# Table of band gap, lattice parameter a, density of states near the Fermi level and lattice parameter b for crystals of space group P2/m that contain sulfur

Values of band gap, lattice parameter a, density of states near the Fermi level and lattice parameter b for 9 crystals of space group P2/m that contain sulfur are given below. They were computed with VASP using r2SCAN+rVV10.

<table>
<tr><th>crystal</th><th>band gap (eV)</th><th>a (Å)</th><th>DOS within 0.2 eV of the Fermi level (states/eV per atom)</th><th>b (Å)</th></tr>
<tr><td>TiSnSe2S2</td><td>0.0</td><td>6.0376</td><td>0.195</td><td>3.600</td></tr>
<tr><td>ReSnS4</td><td>0.0</td><td>5.5456</td><td>0.623</td><td>3.387</td></tr>
<tr><td>TaPtTe2S2</td><td>0.0</td><td>6.3922</td><td>0.610</td><td>3.559</td></tr>
<tr><td>VPtS4</td><td>0.0</td><td>5.3618</td><td>0.421</td><td>3.430</td></tr>
<tr><td>TiSnS4</td><td>0.0</td><td>5.8114</td><td>0.087</td><td>3.537</td></tr>
<tr><td>WSnS4</td><td>0.0</td><td>5.6584</td><td>0.275</td><td>3.460</td></tr>
<tr><td>TaPtS4</td><td>0.0</td><td>5.6930</td><td>0.531</td><td>3.512</td></tr>
<tr><td>PtWS4</td><td>0.0</td><td>5.4385</td><td>0.435</td><td>3.413</td></tr>
<tr><td>MoSnS4</td><td>0.0</td><td>5.6221</td><td>0.388</td><td>3.457</td></tr>
</table>

A larger lattice parameter b mostly goes with a larger lattice parameter a. VPtS4 departs from the tendency relative to ReSnS4: lattice parameter b 3.430 Å against 3.387 Å, lattice parameter a 5.3618 Å against 5.5456 Å. Its lattice parameter a is thus smaller although its lattice parameter b is larger. The largest value of lattice parameter a belongs to TaPtTe2S2 (6.3922 Å), the smallest to VPtS4 (5.3618 Å).